For this sheet I ran PBEsol calculations in PySCF on 7 crystals with the antifluorite structure. The table gives the resulting band gaps. I obtained the mean atomic mass from the formula of each crystal, not from the calculations.

\begin{tabular}{lrr}
\hline
crystal & mean atomic mass (u) & band gap (eV) \\
\hline
Li2S & 15.3 & 3.6 \\
K2S & 36.8 & 2.4 \\
K2O & 31.4 & 2.2 \\
Rb2S & 67.7 & 2.0 \\
Na2Se & 41.7 & 2.0 \\
Al2Au & 83.6 & 0.0 \\
Si2Sn & 58.3 & 0.0 \\
\hline
\end{tabular}

The mean band gap is 2.7 eV among the 3 crystals that contain sulfur and 1.1 eV among the others. Crystals with a larger band gap mostly have a lower mean atomic mass. Not every pair follows this. For K2S the band gap is 2.4 eV and for K2O it is 2.2 eV, so K2S has the larger band gap, yet the mean atomic mass of K2S, 36.8 u, is higher than that of K2O, 31.4 u.